Computed values of band gap and ionisation energy for films with (11-20) faces

The table below lists the band gap and ionisation energy of 6 films with (11-20) faces, calculated with HSE06 in VASP 6.6.1. The crystal structures were relaxed beforehand with PBEsol.

```
crystal          crystal structure   film  band gap (eV)  ionisation energy (eV)
Ga4InP5(11-20)                 R3m  5.9 Å            1.0                   5.760
Li2SnN2(11-20)               P-3m1  6.5 Å            1.9                   5.077
YAlN2(11-20)                  R-3m  9.6 Å            2.4                   3.947
MgZn2S3(11-20)                P3m1  5.8 Å            3.8                   6.716
ZnS(11-20)                wurtzite  5.7 Å            4.0                   6.913
CsRbSnF6(11-20)               P3m1  6.2 Å            7.5                   9.486
```

Of the crystals in the table, CsRbSnF6(11-20) has the largest band gap (7.5 eV) and Ga4InP5(11-20) the smallest (1.0 eV). A higher ionisation energy generally goes together with a larger band gap in this table. Comparing Ga4InP5(11-20) with YAlN2(11-20) gives a counterexample. The ionisation energy is higher for Ga4InP5(11-20) (5.760 eV against 3.947 eV), while the band gap is smaller (1.0 eV against 2.4 eV).